# A table of computed electron affinity, ionisation energy and minimum direct gap for films that contain phosphorus

We calculated the electron affinity, ionisation energy and minimum direct gap of 8 films that contain phosphorus with PBEsol. The runs were done in CP2K. The table below collects the results. The geometries come from an earlier relaxation with PBE.

\begin{tabular}{lrrrrr}
\hline
crystal & crystal structure & film & electron affinity (eV) & ionisation energy (eV) & minimum direct gap (eV) \\
\hline
InP(110) & zinc blende & 8.4 Å & 4.2 & 5.378 & 1.204 \\
Na3PSe4(100) & P-42\_1c & 11.1 Å & 4.0 & 5.408 & 1.406 \\
Al3GaPN3(11-20) & P3m1 & 6.6 Å & 3.6 & 5.001 & 1.441 \\
In2AsP(110) & I-42d & 12.9 Å & 4.3 & 4.961 & 0.679 \\
InBP2(11-20) & P3m1 & 7.3 Å & 4.4 & 4.977 & 0.975 \\
AlIn4P5(11-20) & R3m & 8.3 Å & 4.1 & 5.513 & 1.409 \\
Al3Ga2As3P2(100) & Imm2 & 8.0 Å & 4.3 & 5.439 & 1.155 \\
Ga3SbAsP(010) & Cm & 6.2 Å & 4.8 & 4.953 & 0.663 \\
\hline
\end{tabular}

Al3GaPN3(11-20) has the largest minimum direct gap in the table, at 1.441 eV. Ga3SbAsP(010) has the smallest, at 0.663 eV. A larger minimum direct gap usually goes with a smaller electron affinity in this set.

The trend does not hold for InBP2(11-20) and In2AsP(110). InBP2(11-20) has a minimum direct gap of 0.975 eV, which is larger than the 0.679 eV of In2AsP(110). Its electron affinity of 4.4 eV is still larger than the 4.3 eV of In2AsP(110). The mean minimum direct gap is 0.832 eV over the 3 crystals that contain arsenic. It is 1.287 eV over the remaining crystals.